Listed below are 10 films with (100) faces, each with its ionisation energy and band gap as calculated with HSE06 in the unnamed plane-wave code. All structures had first been relaxed with r2SCAN.

| crystal | crystal structure | film | ionisation energy (eV) | band gap (eV) |
|---|---|---|---|---|
| ThHfSi2O8(100) | I-4m2 | 10.3 Å | 8.1 | 5.79 |
| ZrTiO4(100) | Pmma | 9.7 Å | 7.4 | 3.79 |
| ZnHg2TeS2(100) | Imm2 | 4.3 Å | 6.0 | 2.51 |
| Ag2S3(100) | Fdd2 | 15.0 Å | 5.9 | 1.82 |
| Cu2GeS3(100) | Imm2 | 3.7 Å | 5.7 | 1.93 |
| BeAg2SnSe4(100) | I-4 | 5.9 Å | 5.6 | 0.38 |
| Ga2AgAsSe2(100) | I-4m2 | 4.0 Å | 4.9 | 0.94 |
| YSc4N5(100) | C2/m | 18.8 Å | 4.3 | 1.15 |
| Mg4NiO5(100) | C2/m | 8.6 Å | 4.0 | 0.33 |
| Sc2GaN3(100) | Cmc2_1 | 10.7 Å | 3.5 | 1.89 |

At the top of the range in ionisation energy stands ThHfSi2O8(100) with 8.1 eV, while Sc2GaN3(100), with 3.5 eV, sits at the bottom. Where the band gap is larger, the ionisation energy is usually higher too. An exception appears with Sc2GaN3(100) and BeAg2SnSe4(100). Although Sc2GaN3(100) has the larger band gap (1.89 eV against 0.38 eV), its ionisation energy of 3.5 eV is lower than the 5.6 eV of BeAg2SnSe4(100). Among the 3 crystals that contain oxygen, the mean ionisation energy is 6.5 eV, compared with 5.1 eV for the remaining ones.